## Band gap and effective electron mass of crystals that contain zirconium

For 7 crystals that contain zirconium I calculated the band gap and effective electron mass with PBEsol, using SIESTA 5.4.2, and collected the results below. The geometries used here were relaxed with r2SCAN first. The mean atomic mass is simply taken from each formula and isn't part of the calculated results.

| crystal | mean atomic mass (u) | band gap (eV) | electron mass (mₑ) |
|---|---|---|---|
| Mg2ZrHfO6 (P4/mmm) | 41.4 | 0.719 | 0.242 |
| ZrHfPb2O6 (Imm2) | 78.0 | 2.582 | 0.334 |
| ZrHfGe2O8 (P-1) | 45.2 | 2.447 | 0.459 |
| BaSrZr2O6 (P4/mmm) | 50.3 | 3.099 | 0.474 |
| ZrSi4C5 (P3m1) | 26.4 | 0.983 | 0.666 |
| ZrHfO4 (Pmmm) | 55.6 | 3.369 | 0.742 |
| ZrHfO4 (R-3m) | 55.6 | 3.358 | 0.847 |

The effective electron mass runs from 0.242 mₑ for Mg2ZrHfO6 up to 0.847 mₑ for ZrHfO4 (R-3m). As a rule, though with exceptions, the effective electron mass is larger where the band gap is larger. ZrHfPb2O6 and ZrSi4C5 go against this. ZrHfPb2O6 has the larger band gap of the two (2.582 eV against 0.983 eV), yet its effective electron mass is smaller: 0.334 mₑ against 0.666 mₑ. Band gaps from PBEsol are usually smaller than measured ones.